The 6 films that contain boron in the following table are characterised by their surface energy, minimum direct gap and mean nearest-neighbour distance, each value being the result of a calculation with HSE06 in VASP 6.6.1.

| crystal | crystal structure | film | surface energy (J/m²) | minimum direct gap (eV) | mean nearest-neighbour distance (Å) |
|---|---|---|---|---|---|
| Al2BAs3(010) | Imm2 | 11.4 Å | 1.04 | 1.557 | 2.223 |
| Mg3BN3(110) | P4/mmm | 10.9 Å | 0.76 | 1.868 | 1.742 |
| AlBPN(11-20) | P3m1 | 7.9 Å | 1.39 | 2.597 | 1.704 |
| ScBN2(11-20) | P3m1 | 9.1 Å | −2.17 | 1.766 | 1.599 |
| GaBN2(11-20) | P3m1 | 7.2 Å | 0.58 | 3.329 | 1.599 |
| AlBN2(11-20) | R3m | 7.1 Å | 1.37 | 3.559 | 1.588 |

The mean nearest-neighbour distance broadly moves against the minimum direct gap, so that crystals whose minimum direct gap is larger tend to have a mean nearest-neighbour distance that is smaller. The tendency does not hold everywhere. Compared with ScBN2(11-20), AlBPN(11-20) has the larger minimum direct gap (2.597 eV against 1.766 eV) but a mean nearest-neighbour distance that is larger, 1.704 Å against 1.599 Å. Of the crystals listed, Al2BAs3(010) has the largest mean nearest-neighbour distance, 2.223 Å, and AlBN2(11-20) the smallest, at 1.588 Å.